Listed below are 11 films that contain tellurium together with their electron affinity, ionisation energy and minimum direct gap. These quantities were computed with LDA, and the calculations were run in CP2K. The crystal structures used in these calculations had previously been relaxed with PBEsol.

| crystal | crystal structure | film | electron affinity (eV) | ionisation energy (eV) | minimum direct gap (eV) |
|---|---|---|---|---|---|
| InCuTe2(110) | I-42d | 8.7 Å | 4.114 | 4.86 | 0.769 |
| Ge3SnTe2Se2(010) | Cm | 8.2 Å | 4.209 | 4.84 | 0.726 |
| Cd5TeS4(11-20) | R3m | 8.4 Å | 4.433 | 5.79 | 1.358 |
| CdTe(11-20) | wurtzite | 11.5 Å | 3.965 | 5.48 | 1.515 |
| Ag2Te(010) | P2_1/c | 6.6 Å | 4.531 | 5.02 | 0.486 |
| Sc2Ni2SnTe(11-20) | R3m | 4.3 Å | 3.701 | 3.95 | 0.280 |
| Pb5Te2Se2S(010) | R3m | 4.4 Å | 3.749 | 5.05 | 1.366 |
| InTe(101) | I4/mcm | 8.1 Å | 4.314 | 4.47 | 0.507 |
| ZnHg4Te4Se(11-20) | R3m | 6.7 Å | 4.226 | 5.17 | 0.943 |
| Zn3Hg2TeS4(11-20) | – | 8 Å, Te at the surface | 4.078 | 5.59 | 1.517 |
| InTlTe2(101) | I4/mcm | 5.4 Å | 4.240 | 5.06 | 0.822 |

The minimum direct gap ranges from 0.280 eV for Sc2Ni2SnTe(11-20) to 1.517 eV for Zn3Hg2TeS4(11-20). Crystals with a higher ionisation energy generally have a larger minimum direct gap as well, although the relation is not strict. A counterexample is provided by Cd5TeS4(11-20) and CdTe(11-20). With an ionisation energy of 5.79 eV, Cd5TeS4(11-20) exceeds the 5.48 eV of CdTe(11-20) in this respect, yet its minimum direct gap is smaller: 1.358 eV, as opposed to 1.515 eV for CdTe(11-20).